This table holds calculated density and band gap for 12 crystals that contain indium. The method was revTPSS, run in VASP. Bear in mind that the mean atomic mass is not a computed value. The formula fixes it.

| crystal | structure | density (g/cm³) | mean atomic mass (u) | band gap (eV) |
|---|---|---|---|---|
| Al5InN6 | Cm | 4.1 | 28 | 2.47 |
| AlIn2BO6 | R32 | 5.2 | 36 | 2.24 |
| Cs2AlInH6 | Fm-3m | 4.1 | 41 | 0.89 |
| Sc3InC | Pm-3m | 4.7 | 52 | 0.00 |
| InN | rock salt | 8.4 | 64 | 0.00 |
| In2CdS4 | spinel | 4.8 | 67 | 1.36 |
| Ga3InAs4 | P-43m | 5.3 | 78 | 0.25 |
| GaIn2As3 | P3m1 | 5.4 | 87 | 0.00 |
| GaIn2Sb2P | I-4m2 | 5.3 | 96 | 0.00 |
| GaInSb2 | P-4m2 | 5.6 | 107 | 0.00 |
| InSb | wurtzite | 5.6 | 118 | 0.00 |
| AlInBi2 | R3m | 6.6 | 140 | 0.00 |

On the whole, a crystal with a higher density also has a higher mean atomic mass. This is a tendency, not a law. InN is an exception. Its density is higher than that of GaIn2Sb2P (8.4 g/cm³ against 5.3 g/cm³). Yet its mean atomic mass is lower: 64 u against 96 u. Density is mean atomic mass divided by volume per atom. For GaIn2Sb2P the volume per atom is 29.8 Å³, and for InN it is 12.8 Å³. So GaIn2Sb2P is less dense, even with its heavier atoms. Likewise, compare AlIn2BO6 with Sc3InC. With 5.2 g/cm³, AlIn2BO6 has the higher density, while Sc3InC has 4.7 g/cm³. Still, the mean atomic mass of AlIn2BO6 is lower: 36 u, whereas Sc3InC has 52 u. Why is Sc3InC less dense than AlIn2BO6, despite heavier atoms? Each atom takes up 18.6 Å³, against 11.5 Å³. The extra room outweighs the extra mass. Density is mass per atom divided by volume per atom. AlIn2BO6 and GaIn2Sb2P have almost the same density: 5.2 g/cm³ and 5.3 g/cm³. Their mean atomic mass differs clearly, 36 u against 96 u.